Mean nearest-neighbour distance, minimum optical phonon frequency and density results for crystals of space group I-4m2

Calculations with PET-MAD-S 1.6 in UPET were carried out for 15 crystals of space group I-4m2. The table lists the resulting mean nearest-neighbour distance, minimum optical phonon frequency and density.

| crystal | mean nearest-neighbour distance (Å) | min. optical phonon at Γ (cm⁻¹) | density (g/cm³) |
|---|---|---|---|
| ScPbBiTe4 | 3.0176 | −45.22 | 6.60 |
| ScGeSbTe4 | 2.9482 | −117.31 | 5.77 |
| GaSn | 2.8334 | 51.81 | 6.79 |
| GeSb2Se4 | 2.8181 | −141.39 | 5.70 |
| Sc2SnSe4 | 2.6784 | 43.96 | 4.92 |
| RbCd2AsS | 2.6667 | 32.77 | 4.36 |
| TiGaAgRu | 2.6645 | 131.30 | 9.00 |
| AlGa2SbAs2 | 2.5042 | 69.45 | 4.89 |
| Si5Ge | 2.3645 | 122.69 | 2.87 |
| Ge4C | 2.2405 | 63.09 | 5.62 |
| AlIn2SbN2 | 2.2131 | −65.02 | 6.15 |
| ZrHfTi2N4 | 2.1722 | 154.80 | 8.09 |
| YGa2InN4 | 2.0697 | −263.97 | 7.08 |
| NbWO4 | 1.9918 | 117.68 | 8.31 |
| Ti2CO2 | 1.8762 | 170.80 | 3.67 |

Sorting the entries by minimum optical phonon frequency did not bring any order into the density. The density ranged from 2.87 g/cm³ for Si5Ge to 9.00 g/cm³ for TiGaAgRu. Imaginary phonon frequencies were entered in the table as negative values. Each of these meant that the structure was not stable in the form that was computed.